This entry collects the lattice parameter b and lattice parameter a of 6 crystals of space group P2_1/m that contain nickel. All values come from PBEsol calculations run in Quantum ESPRESSO 7.5.

```
crystal,b (Å),a (Å)
NiRuGe2,3.103,5.660
Al2Ni,2.772,4.433
VCo2NiSi2,3.540,5.530
Ni2SiGe,3.368,5.225
Ti2NiPtSi2,3.704,6.205
NiPdGe2,3.506,5.521
```

Of the crystals in the table, Ti2NiPtSi2 has the largest lattice parameter a, at 6.205 Å, and Al2Ni has the smallest, at 4.433 Å. As a rule, though with exceptions, a crystal whose lattice parameter a is larger also has a larger lattice parameter b. Compare NiRuGe2 with NiPdGe2. The former has the larger lattice parameter a, 5.660 Å against 5.521 Å, but its lattice parameter b is smaller, 3.103 Å against 3.506 Å.